For 11 tellurium vacancies, the gap between filled and empty levels and defect formation energy were calculated with PBE+D3(BJ), using VASP 6.6.1, and the results are collected in the following table.

```
crystal      crystal structure                                                                              defect  gap between filled and empty levels (eV)  defect formation energy (eV)
Ga3InTe2Se2               P3m1                                         Te vacancy (next to 3 Ga), cell of 31 atoms                                      0.00                           2.4
Mo2TeSe3                  P3m1                                                        Te vacancy, cell of 23 atoms                                      0.19                           2.3
Ga8Te3Se3S2                 Pm                                          Te vacancy (site 2 of 3), cell of 31 atoms                                      0.19                           2.2
Ga2TeSe                  P-6m2                                                        Te vacancy, cell of 31 atoms                                      0.16                           2.2
InTe                  P6_3/mmc                                                        Te vacancy, cell of 31 atoms                                      0.03                           2.1
Sb2Te3                    R-3m  Te vacancy (3-fold site), +3% biaxial strain in the (0001) plane, cell of 34 atoms                                      0.13                           1.7
Bi5SbTe5Se                P3m1                                          Te vacancy (site 1 of 5), cell of 35 atoms                                      0.02                           1.7
Bi2Te3                    R-3m                                          Te vacancy (3-fold site), cell of 34 atoms                                      0.41                           1.7
WMoTeS3                   P3m1                                                        Te vacancy, cell of 23 atoms                                      0.10                           1.7
InBi4SbTe9                  P1                                          Te vacancy (site 4 of 9), cell of 29 atoms                                      0.00                           1.5
Sb4Te3S3                    P1                                          Te vacancy (site 3 of 3), cell of 39 atoms                                      0.35                           1.3
```

Comparing the gap between filled and empty levels with the defect formation energy across the table reveals no consistent pattern. A mean defect formation energy of 1.6 eV is found for the 4 crystals that contain antimony, as against 2.1 eV for the rest of the table. The energies quoted refer to neutral defects and to exchange of atoms with the pure elements.